We calculated the maximum atomic spin moment and formation energy of 7 crystals of space group P3m1. The method was PBE. The calculations ran in VASP 6.6.1. The mean atomic mass was not calculated. It is taken from the formula.

```json
[
  {"crystal": "NiSi9BC9", "max. spin moment of an atom (μB)": 0.14, "formation energy (eV/atom)": 0.02, "mean atomic mass (u)": 22},
  {"crystal": "Ti2TaCo8Mo", "max. spin moment of an atom (μB)": 1.01, "formation energy (eV/atom)": -0.20, "mean atomic mass (u)": 70},
  {"crystal": "V3AlFe8", "max. spin moment of an atom (μB)": 1.59, "formation energy (eV/atom)": -0.11, "mean atomic mass (u)": 52},
  {"crystal": "Co3CuAg2", "max. spin moment of an atom (μB)": 1.74, "formation energy (eV/atom)": 0.26, "mean atomic mass (u)": 76},
  {"crystal": "Al6CoCu3", "max. spin moment of an atom (μB)": 0.00, "formation energy (eV/atom)": -0.30, "mean atomic mass (u)": 41},
  {"crystal": "Co5Ag6Ir", "max. spin moment of an atom (μB)": 1.87, "formation energy (eV/atom)": 0.30, "mean atomic mass (u)": 95},
  {"crystal": "InCo2Cu", "max. spin moment of an atom (μB)": 1.81, "formation energy (eV/atom)": 0.37, "mean atomic mass (u)": 74}
]
```

As a rule, a larger maximum atomic spin moment goes with a higher formation energy in this table. Not every pair follows the trend. For Ti2TaCo8Mo, the maximum atomic spin moment is 1.01 μB and the formation energy is −0.20 eV/atom. For NiSi9BC9, they are 0.14 μB and 0.02 eV/atom. So Ti2TaCo8Mo has the larger maximum atomic spin moment but the lower formation energy. The highest formation energy in the table belongs to InCo2Cu, at 0.37 eV/atom. The lowest belongs to Al6CoCu3, at −0.30 eV/atom.